The following table summarises calculated volume per atom, elastic constant C33 and elastic constant C13 for 13 crystals of four elements, obtained with MACE-MPA-0 in MACE 0.3.16.

| crystal | volume per atom (Å³) | C33 (GPa) | C13 (GPa) |
|---|---|---|---|
| Ba4BiPO (I4mm) | 35.576 | 64 | 18 |
| Mg2Zn3Se4S (R3m) | 24.367 | 97 | 32 |
| Hf4NiPt3Ge4 (R3m) | 18.906 | 263 | 114 |
| MgCdCuO3 (P3m1) | 13.476 | 105 | 87 |
| TiCdCo6C2 (P4/mmm) | 10.845 | 373 | 128 |
| LaYSc2O6 (P-3m1) | 14.538 | 200 | 105 |
| Ba2ZrGeO6 (P4/mmm) | 14.078 | 283 | 90 |
| LaYBe3As4 (P-6m2) | 23.383 | 119 | 28 |
| LiMg2InS4 (I-42m) | 23.228 | 65 | 40 |
| Ti2GePbO6 (P4/mmm) | 12.192 | 270 | 111 |
| Zn2HgSeS2 (P3m1) | 23.388 | 111 | 38 |
| ZrHfV2N4 (P4/mmm) | 10.622 | 406 | 146 |
| AlB4PN4 (R3m) | 7.943 | 562 | 135 |

Sorting the crystals by volume per atom reveals a general tendency for the elastic constant C13 to be lower where the volume per atom is larger. Comparing Hf4NiPt3Ge4 with MgCdCuO3 shows a departure from the tendency: Hf4NiPt3Ge4 has the larger volume per atom (18.906 Å³ versus 13.476 Å³) but the higher elastic constant C13 (114 GPa versus 87 GPa). For the 3 crystals that contain sulfur, the volume per atom averages 23.661 Å³. The remaining entries average 16.156 Å³.